Listed below are the density of states near the Fermi level and work function of 10 films with (001) faces that contain carbon, as obtained from calculations at the PBEsol level with Quantum ESPRESSO 7.5. All structures were first relaxed using PBE, and the present calculations were performed on these relaxed structures.

| crystal | crystal structure | film | DOS within 0.2 eV of the Fermi level (states/eV per atom) | work function (eV) |
|---|---|---|---|---|
| TiC(001) | rock salt | 13.0 Å | 0.147 | 4.633 |
| Nb3Mo2C5(001) | – | 11 Å, Mo at the surface | 0.520 | 4.389 |
| HfC(001) | – | 9 Å, Hf at the surface | 0.156 | 4.062 |
| Ti2Nb3C5(001) | – | 11 Å, Ti at the surface | 0.419 | 4.021 |
| HfNbC2(001) | – | 9 Å, Nb at the surface | 0.205 | 3.951 |
| ZrHfC2(001) | – | 9 Å, Zr at the surface | 0.165 | 3.911 |
| NbC(001) | rock salt | 9.0 Å | 0.411 | 3.687 |
| Hf2Nb3C5(001) | – | 11 Å, Hf at the surface | 0.312 | 3.393 |
| HfTi2CN2(001) | Immm | 13.9 Å | 0.401 | 3.307 |
| CaC2(001) | Cmcm | 11.9 Å | 0.241 | 2.517 |

The highest density of states near the Fermi level in the table belongs to Nb3Mo2C5(001), with 0.520 states/eV per atom. At the other end of the range lies TiC(001), with 0.147 states/eV per atom. No clear relation between work function and density of states near the Fermi level is apparent in this table. For HfC(001) the work function is 4.062 eV, for Ti2Nb3C5(001) it is 4.021 eV, practically the same. Their density of states near the Fermi level, however, is 0.156 states/eV per atom and 0.419 states/eV per atom respectively. Taking separately the 5 crystals that contain niobium, one finds a mean density of states near the Fermi level of 0.373 states/eV per atom for them and of 0.222 states/eV per atom for the rest.